Distance to the site's neighbours and change in volume per atom of point defects in crystals that contain antimony

For 14 point defects in crystals that contain antimony, the distance to the site's neighbours and change in volume per atom were calculated with PBE using VASP 6.6.1, and the results are collected in the table below.

| crystal | crystal structure | defect | mean distance to neighbours (Å) | change in volume (%) |
|---|---|---|---|---|
| GaSb | zinc blende | 25% Sn | 2.8998 | 8.787 |
| Ga3SbAs2 | P3m1 | 8.33% Pb | 2.8188 | 3.814 |
| Al2GaIn2Sb5 | R3m | Pb-doped, cell of 30 atoms | 3.0004 | 2.460 |
| NbFeSb | half-Heusler | 25% Zr | 2.6550 | 2.205 |
| AlSb | Cmc2_1 | Pb-doped, +1.2% biaxial strain in the (11-20) plane, cell of 32 atoms | 2.9907 | 1.106 |
| GaInSbP | Pmm2 | 12.5% Te | 2.8371 | 0.889 |
| ZrCoSb | half-Heusler | Pb-doped, cell of 24 atoms | 2.7029 | 0.865 |
| Mg2CuAgSb2 | R3m | Mn-doped, cell of 24 atoms | 2.7535 | 0.529 |
| Ga3InSb4 | Amm2 | 25% Sn | 2.7519 | −0.073 |
| Ta3Sb | Pm-3n | Si-doped, cell of 32 atoms | 2.8852 | −1.118 |
| AlInSbP | Cm | Fe-doped, cell of 24 atoms | 2.4316 | −1.450 |
| AlGa3Sb4 | P-43m | 6.25% Ge | 2.4973 | −1.589 |
| InAlSb2 | R3m | As-doped, cell of 28 atoms | 2.6145 | −1.630 |
| In4Sb3P | P-43m | 6.25% Zn | 2.6252 | −1.722 |

Of the crystals listed, GaSb with 25% Sn has the largest change in volume per atom, at 8.787 %, and In4Sb3P with 6.25% Zn the smallest change in volume per atom, at −1.722 %. There is a general tendency for the distance to the site's neighbours to be larger where the change in volume per atom is larger, although the pattern is not strict. An exception is NbFeSb with 25% Zr compared with Si-doped Ta3Sb: although the change in volume per atom of NbFeSb with 25% Zr is larger (2.205 % against −1.118 %), its distance to the site's neighbours is smaller (2.6550 Å against 2.8852 Å). Among the crystals that contain gallium, 6 in all, the mean change in volume per atom comes to 2.381 %, whereas the other entries give a mean of −0.152 %.